Calculated longitudinal speed of sound and Young's modulus of crystals of two elements

Values of longitudinal speed of sound and Young's modulus for 13 crystals of two elements are given below. They were calculated with CP2K at the LDA level.

```
crystal             longitudinal speed of sound (km/s)  Young's modulus (GPa)
La3Mg (Cu3Au type)                                 3.3                   49.3
HgS (zinc blende)                                  3.3                   43.8
AlCd (R-3m)                                        3.9                   44.8
GeSn3 (P2/m)                                       3.9                   74.3
Sn3P4 (P6_3/m)                                     4.0                   39.7
CaCl2 (Pnnm)                                       4.5                   30.6
AlAg (P-3m1)                                       4.5                   74.7
SiGe (Pmm2)                                        6.4                  149.2
Si3Ge (P2/m)                                       7.4                  155.4
Mn3Fe (Cu3Au type)                                 7.9                  432.8
Si7Ge (P-43m)                                      8.0                  158.4
GeC (zinc blende)                                  8.3                  394.1
SiC (P-6m2)                                       11.8                  400.6
```

Compare GeC (Young's modulus 394.1 GPa, longitudinal speed of sound 8.3 km/s) with SiC (Young's modulus 400.6 GPa, longitudinal speed of sound 11.8 km/s). The Young's moduli are close, the longitudinal speeds of sound clearly differ. Crystals with a higher Young's modulus mostly have a higher longitudinal speed of sound as well. Compare La3Mg with CaCl2. The Young's modulus is 49.3 GPa for La3Mg and 30.6 GPa for CaCl2. The longitudinal speed of sound is 3.3 km/s for La3Mg and 4.5 km/s for CaCl2, so La3Mg has the lower longitudinal speed of sound despite its higher Young's modulus. Averaged over the 4 crystals that contain silicon, the longitudinal speed of sound is 8.4 km/s. Over the remaining crystals it is 4.8 km/s.